# Band gap, ionisation energy and mean nearest-neighbour distance of sheets that contain chlorine

This table gives band gap, ionisation energy and mean nearest-neighbour distance for 13 sheets that contain chlorine. The values are not measured. They were calculated with PBEsol, using VASP.

```
crystal       band gap (eV)  ionisation energy (eV)  mean nearest-neighbour distance (Å)
VCrCl6                0.000                   5.773                                 2.33
TiCdBr5Cl             1.472                   7.023                                 2.49
Mg3Br5Cl              4.897                   7.347                                 2.60
ZnSiCl6               3.851                   7.480                                 2.25
MgHgCl4               2.808                   7.521                                 2.54
ZnGeCl6               2.663                   7.642                                 2.32
InClO                 2.739                   7.650                                 2.27
Zn3SiPb2Cl18          1.523                   7.656                                 2.39
TiCdCl6               2.029                   7.765                                 2.38
AlClO                 5.920                   7.838                                 2.01
ZnSnCl6               3.091                   7.866                                 2.45
CaCdCl4               4.128                   7.999                                 2.65
YCl3                  5.065                   8.344                                 2.63
```

The mean nearest-neighbour distance does not follow the ionisation energy in any clear way for these crystals. The mean nearest-neighbour distance is largest for CaCdCl4, at 2.65 Å, and smallest for AlClO, at 2.01 Å. AlClO and ZnSnCl6 have nearly the same ionisation energy (7.838 eV and 7.866 eV), but clearly different mean nearest-neighbour distances (2.01 Å and 2.45 Å).